# Computed ionisation energy and band gap for films that contain silicon

Using VASP at the r2SCAN+rVV10 level, we obtained the ionisation energy and band gap of 10 films that contain silicon, as listed below. For the geometries, we relied on an earlier relaxation with r2SCAN.

```
crystal	crystal structure	film	ionisation energy (eV)	band gap (eV)
MgSiN2(11-20)	R-3m	7.1 Å	4.3	1.73
Si5Sn(010)	Imm2	5.9 Å, H-capped	4.5	1.32
SiGeSn(11-20)	P3m1	6.2 Å, H-capped	4.8	1.58
ZrSiO4(110)	I4_1/amd	9.4 Å	8.2	4.71
MgSiAs2(110)	I-42d	10.5 Å	5.4	1.15
MgSiO3(001)	C2/c	4.9 Å	6.0	4.02
SiGe(110)	zinc blende	7.9 Å, H-capped	4.7	1.45
SnSiO4(010)	P2_12_12	4.9 Å	8.4	3.64
SiO2(001)	rutile	6.7 Å	7.2	3.18
SiSn(11-20)	wurtzite	8.4 Å, H-capped	4.9	1.73
```

With few exceptions, the band gap is larger where the ionisation energy is higher. One departure from this trend involves MgSiAs2(110) and MgSiN2(11-20): although the ionisation energy of MgSiAs2(110) is higher (5.4 eV versus 4.3 eV), its band gap, 1.15 eV, is smaller than that of MgSiN2(11-20), 1.73 eV. At 8.4 eV, the ionisation energy of SnSiO4(010) is the highest in the table. That of MgSiN2(11-20), 4.3 eV, is the lowest. Of the crystals in the table, 4 contain oxygen. Their mean ionisation energy is 7.5 eV, whereas that of the others is 4.8 eV.